**Electron affinity, band gap and ionisation energy of films with (110) faces**

Here you will find 11 films with (110) faces, each with its electron affinity, band gap and ionisation energy. None of these values are measured. They come from HSE06 calculations run in VASP. The crystal structures were relaxed beforehand with a different method, PBE.

```
crystal,crystal structure,film,electron affinity (eV),band gap (eV),ionisation energy (eV)
AlAs(110),zinc blende,10.1 Å,4.34,1.5,5.798
CdS(110),zinc blende,18.7 Å,4.27,2.3,6.609
HfSiTe4(110),Cmc2_1,11.4 Å,4.15,0.9,5.065
SiS2(110),I-42d,9.5 Å,3.99,3.5,7.497
AlSb(110),zinc blende,19.8 Å,3.93,1.3,5.257
RbNaTiF6(110),F-43m,12.0 Å,3.52,6.5,9.978
HfSiO4(110),F-43m,5.9 Å,2.76,6.1,8.896
BaS(110),rock salt,6.8 Å,2.01,2.0,4.010
Li2S(110),antifluorite,4.0 Å,1.60,4.4,5.948
KCl(110),rock salt,11.3 Å,1.25,5.5,6.744
C(110),diamond,"6.3 Å, H-capped",0.95,3.0,3.955
```

As a rule, the ionisation energy is higher where the band gap is larger. This is a tendency, not a strict law. C(110) and AlAs(110) go against this tendency. C(110) has the larger band gap of the two (3.0 eV against 1.5 eV), yet its ionisation energy (3.955 eV) is lower than that of AlAs(110) (5.798 eV). RbNaTiF6(110) has the largest band gap in the table, at 6.5 eV. The smallest band gap belongs to HfSiTe4(110), at 0.9 eV.